For 12 crystals of space group Cmmm I calculated the densities of states near the Fermi level with r2SCAN+rVV10 in VASP 6.6.1. The results are in the table that follows. I did not relax the structures in this step. They had been relaxed with PBEsol beforehand. Unlike the calculated columns, the mean atomic mass needs nothing beyond the formula.

| crystal | DOS within 0.2 eV of the Fermi level (states/eV per atom) | mean atomic mass (u) |
|---|---|---|
| CuRu | 1.227 | 82 |
| CrPt5 | 1.219 | 171 |
| AgIr | 0.966 | 150 |
| La3Pb7 | 0.526 | 187 |
| NbVSe4 | 0.519 | 77 |
| LaIn2Pd | 0.509 | 119 |
| Mn3Zn2Au | 0.434 | 82 |
| NbAl | 0.419 | 60 |
| HfTiN | 0.416 | 80 |
| CrCu5 | 0.402 | 62 |
| Mn2AlB2 | 0.315 | 32 |
| HfSnS4 | 0.032 | 71 |

No crystal in the table exceeds CuRu in density of states near the Fermi level (1.227 states/eV per atom), and none falls below HfSnS4 (0.032 states/eV per atom). Density of states near the Fermi level and mean atomic mass broadly move together. Most crystals with a higher density of states near the Fermi level also have a higher mean atomic mass. An example against the trend: CuRu has a higher density of states near the Fermi level than La3Pb7, 1.227 states/eV per atom compared with 0.526 states/eV per atom, and still a lower mean atomic mass, 82 u compared with 187 u. A further counterexample is NbVSe4 compared with Mn3Zn2Au. The density of states near the Fermi level of NbVSe4 is higher (0.519 states/eV per atom vs. 0.434 states/eV per atom), while its mean atomic mass of 77 u is lower than the 82 u I computed for Mn3Zn2Au. I compared La3Pb7 and NbVSe4: the density of states near the Fermi level is 0.526 states/eV per atom for La3Pb7 and 0.519 states/eV per atom for NbVSe4, nearly equal, while the mean atomic mass is 187 u for La3Pb7 and 77 u for NbVSe4.